# Computed data for crystals that contain platinum: formation energy, density and mean nearest-neighbour distance

We calculated the formation energy, density and mean nearest-neighbour distance of 14 crystals that contain platinum with PBEsol in VASP. The table collects the results. The mean atomic mass follows from the formula and is not a calculated result.

| crystal | structure | formation energy (eV/atom) | density (g/cm³) | mean nearest-neighbour distance (Å) | mean atomic mass (u) |
|---|---|---|---|---|---|
| Al3Pd2Pt2Ge | P1 | -0.8514 | 10.8 | 2.58 | 94.6 |
| Mg2Pt | P6_222 | -0.6590 | 7.2 | 2.72 | 81.2 |
| PtGe2 | Cmce | -0.3394 | 10.9 | 2.58 | 113.4 |
| Mg2Pt | antifluorite | -0.5620 | 6.7 | 2.69 | 81.2 |
| NiPtGe | Pm | -0.3668 | 13.3 | 2.38 | 108.8 |
| CaAgPt4 | Cmmm | -0.3923 | 13.7 | 2.68 | 154.7 |
| GaPt6SiGe | P-6 | -0.5136 | 16.7 | 2.48 | 149.0 |
| Sc3Ni2Pt | P-3m1 | -0.7475 | 7.7 | 2.71 | 74.6 |
| CoNiPt2Ge4 | Pm | -0.4422 | 11.4 | 2.38 | 99.8 |
| Pd5Pt3W4 | C2 | -0.2342 | 17.4 | 2.70 | 154.4 |
| AgAu5Pt6 | I4mm | 0.0097 | 19.7 | 2.78 | 188.6 |
| PtMoS4 | Imma | -0.3899 | 5.9 | 2.40 | 69.9 |
| CoNi6PtSi8 | Pm | -0.6198 | 7.1 | 2.28 | 51.9 |
| Ba3PtO4 | I4/mmm | -2.1868 | 7.9 | 2.29 | 83.9 |

Where the density is higher, the mean atomic mass is mostly higher as well. Against this tendency, Sc3Ni2Pt has a higher density than Mg2Pt (antifluorite) (7.7 g/cm³ and 6.7 g/cm³) and still a lower mean atomic mass (74.6 u and 81.2 u). With a volume per atom of 20.011 Å³ against 16.018 Å³ for Sc3Ni2Pt, Mg2Pt (antifluorite) has the lower density even though its atoms are heavier.

Calculations of this kind do not establish that each of these crystals can be prepared, and some are purely hypothetical.